Films with (110) faces, surface energy, work function and mean nearest-neighbour distance

I ran PBE calculations in GPAW 26.7.0 for 7 films with (110) faces, and the table collects their surface energy, work function and mean nearest-neighbour distance.

| crystal | crystal structure | film | surface energy (J/m²) | work function (eV) | mean nearest-neighbour distance (Å) |
|---|---|---|---|---|---|
| Ti2ZnSi(110) | Pmmm | 4.5 Å | 1.553 | 4.49 | 2.64 |
| ZrMoSi(110) | Fmmm | 6.6 Å | 2.237 | 3.79 | 2.61 |
| ZnCu(110) | CsCl type | 10.5 Å | 1.098 | 4.71 | 2.55 |
| MoSi2(110) | I4/mmm | 4.6 Å | 2.099 | 4.13 | 2.52 |
| NiSiGe(110) | half-Heusler | 7.9 Å | 0.875 | 4.66 | 2.38 |
| Hf2TaNbC4(110) | P4/mmm | 9.1 Å | 1.472 | 3.47 | 2.20 |
| Si4C(110) | C2/m | 4.8 Å | 0.916 | 4.64 | 2.04 |

On the whole, work function falls as surface energy rises in this table, with some exceptions. One exception is MoSi2(110): its surface energy is higher than that of Hf2TaNbC4(110) (2.099 J/m² against 1.472 J/m²), yet its work function is larger (4.13 eV against 3.47 eV). Of all entries, ZrMoSi(110) has the highest surface energy, at 2.237 J/m², and NiSiGe(110) has the lowest, at 0.875 J/m².